## Point defects in crystals that contain arsenic: change in volume per atom, maximum gap near the Fermi level and distance to the site's neighbours

The table lists the change in volume per atom, maximum gap near the Fermi level and distance to the site's neighbours of 15 point defects in crystals that contain arsenic, calculated with PBEsol in VASP.

\begin{tabular}{lrrrrr}
\hline
crystal & crystal structure & defect & change in volume (\%) & max. gap near the Fermi level (eV) & mean distance to neighbours (Å) \\
\hline
Al4SbAs3 & Pmm2 & Se-doped, cell of 32 atoms & -1.71 & 0.875 & 2.5570 \\
Cd2As3I & C2/c & Te-doped, cell of 36 atoms & -1.33 & 0.657 & 2.8505 \\
Na3AsSe3 & P2\_13 & S-doped, cell of 28 atoms & -0.93 & 1.980 & 2.2679 \\
Al4Ga2As3P3 & Pm & S-doped, cell of 24 atoms & -0.89 & 1.211 & 2.4455 \\
AlIn2As3 & I-4m2 & P-doped, cell of 30 atoms & -0.67 & 0.315 & 2.4840 \\
GaAl3As4 & R3m & 8.33\% Si & -0.21 & 0.629 & 2.4253 \\
Rb2Ca2SbAs & P4mm & 12.5\% Ba, +1.5\% biaxial strain in the (001) plane & 0.03 & 1.296 & 4.0279 \\
Ga2AsP & R3m & 7.14\% Si & 0.22 & 0.814 & 2.3338 \\
Al2AsP & R3m & Zn-doped, −1.2\% biaxial strain in the (0001) plane, cell of 28 atoms & 0.31 & 1.171 & 2.3807 \\
Al6AsP5 & Cm & Si-doped, cell of 36 atoms & 0.74 & 1.087 & 2.4222 \\
NaSrAs & P-62m & Se-doped, cell of 27 atoms & 0.87 & 0.619 & 3.0914 \\
Al6Sb3As2P & P31m & Sn-doped, cell of 36 atoms & 1.15 & 0.229 & 2.7379 \\
AlAs & Imm2 & Sn-doped, −1.5\% biaxial strain in the (110) plane, cell of 32 atoms & 1.40 & 0.934 & 2.6299 \\
CaMg2As2 & P-3m1 & Sn-doped, cell of 30 atoms & 1.86 & 0.871 & 2.9284 \\
B3SbAs2 & P3m1 & Sn-doped, cell of 24 atoms & 2.12 & 0.534 & 2.2348 \\
\hline
\end{tabular}

Of all entries, the distance to the site's neighbours is largest for Rb2Ca2SbAs with 12.5% Ba, at 4.0279 Å, and smallest for Sn-doped B3SbAs2, at 2.2348 Å. Comparing distance to the site's neighbours with maximum gap near the Fermi level across the table reveals no clear trend. Although their distance to the site's neighbours is almost equal, at 2.4455 Å for S-doped Al4Ga2As3P3 and 2.4840 Å for P-doped AlIn2As3, the two differ markedly in maximum gap near the Fermi level: 1.211 eV against 0.315 eV.